Listed: volume per atom and density of states near the Fermi level of 8 crystals of space group Pmm2. All values were calculated with PBEsol in VASP.

```
crystal    volume per atom (Å³)  DOS within 0.2 eV of the Fermi level (states/eV per atom)
NiCu4Ag3                   13.2                                                       0.31
ZnSiSbP                    22.6                                                       0.16
FeCo2Ni                    10.5                                                       0.94
InAg5SnSb                  19.6                                                       0.31
LuYGa2In4                  21.8                                                       0.40
CoRhRu2                    12.7                                                       1.18
Zr2HfMoN4                  11.2                                                       0.38
AuMo2BiO6                  12.9                                                       0.41
```

The density of states near the Fermi level and the volume per atom tend to move in opposite directions. An exception is LuYGa2In4: its density of states near the Fermi level is higher than that of NiCu4Ag3 (0.40 states/eV per atom against 0.31 states/eV per atom), yet its volume per atom is larger (21.8 Å³ against 13.2 Å³). The tendency is also not followed by AuMo2BiO6 when compared with Zr2HfMoN4. Although a higher density of states near the Fermi level is recorded for AuMo2BiO6 (0.41 states/eV per atom, against 0.38 states/eV per atom for Zr2HfMoN4), its volume per atom of 12.9 Å³ is larger than that of Zr2HfMoN4, which is 11.2 Å³. The density of states near the Fermi level of CoRhRu2, 1.18 states/eV per atom, is the highest density of states near the Fermi level in the table. At the other end stands ZnSiSbP with 0.16 states/eV per atom.